### Overview of the band gap and electron affinity of films with (010) faces

For 10 films with (010) faces, I calculated the band gap and electron affinity with LDA as implemented in Quantum ESPRESSO 7.5. The results are collected in the following table. The structures used here are those obtained from an earlier relaxation with PBEsol.

```json
[
  {"crystal": "SrCaSi(010)", "crystal structure": "Pnma", "film": "9.8 Å", "band gap (eV)": 0.28, "electron affinity (eV)": 2.78},
  {"crystal": "IrSbTe(010)", "crystal structure": "Pca2_1", "film": "12.8 Å", "band gap (eV)": 0.35, "electron affinity (eV)": 4.82},
  {"crystal": "Sc2GeTe2Se2(010)", "crystal structure": "Imm2", "film": "8.6 Å", "band gap (eV)": 0.51, "electron affinity (eV)": 4.46},
  {"crystal": "GaInN2(010)", "crystal structure": "Pmc2_1", "film": "17.5 Å", "band gap (eV)": 0.54, "electron affinity (eV)": 4.95},
  {"crystal": "HfO2(010)", "crystal structure": "P2_1/c", "film": "10.3 Å", "band gap (eV)": 1.86, "electron affinity (eV)": 2.11},
  {"crystal": "ZnPbS2(010)", "crystal structure": "Cm", "film": "3.7 Å", "band gap (eV)": 2.44, "electron affinity (eV)": 3.32},
  {"crystal": "NaAgH2F4(010)", "crystal structure": "C2/m", "film": "8.8 Å", "band gap (eV)": 2.51, "electron affinity (eV)": 3.57},
  {"crystal": "NaHO(010)", "crystal structure": "P2_1/m", "film": "10.1 Å", "band gap (eV)": 2.56, "electron affinity (eV)": 1.75},
  {"crystal": "SiGeO4(010)", "crystal structure": "P2_1/c", "film": "8.6 Å", "band gap (eV)": 2.93, "electron affinity (eV)": 5.80},
  {"crystal": "TaInO4(010)", "crystal structure": "P2/c", "film": "17.4 Å", "band gap (eV)": 3.08, "electron affinity (eV)": 4.28}
]
```

I could not identify a clear trend linking the electron affinities to the band gaps in this set. Of the crystals in the table, SiGeO4(010) has the largest electron affinity (5.80 eV) and NaHO(010) the smallest (1.75 eV).